I ran r2SCAN calculations in VASP for 9 crystals that contain hafnium, and the table collects their band gap and effective hole mass. Before these calculations, the structures had been relaxed with PBE.

| crystal | structure | band gap (eV) | hole mass (mₑ) |
|---|---|---|---|
| Hf2GeSnO8 | Immm | 2.5 | 1.7 |
| HfTiPb2O6 | Fm-3m | 2.8 | 0.5 |
| ZrHfPb2O6 | P4mm | 2.6 | 0.6 |
| Sc2HfPbO6 | Pmn2_1 | 3.6 | 1.8 |
| KScHf2O6 | Amm2 | 3.9 | 1.8 |
| Zr2HfO6 | P-3m1 | 3.9 | 0.7 |
| Hf2Si3C5 | R3m | 1.0 | 0.5 |
| ZrHfGe2O8 | I-4m2 | 4.6 | 2.4 |
| Zr2HfTiSe8 | P-4m2 | 0.4 | 0.3 |

The largest effective hole mass in the table belongs to ZrHfGe2O8 (2.4 mₑ), the smallest to Zr2HfTiSe8 (0.3 mₑ). I see a general tendency for a larger effective hole mass to go with a larger band gap. One exception is Hf2GeSnO8: its effective hole mass is larger than that of HfTiPb2O6 (1.7 mₑ against 0.5 mₑ), yet its band gap is smaller (2.5 eV against 2.8 eV).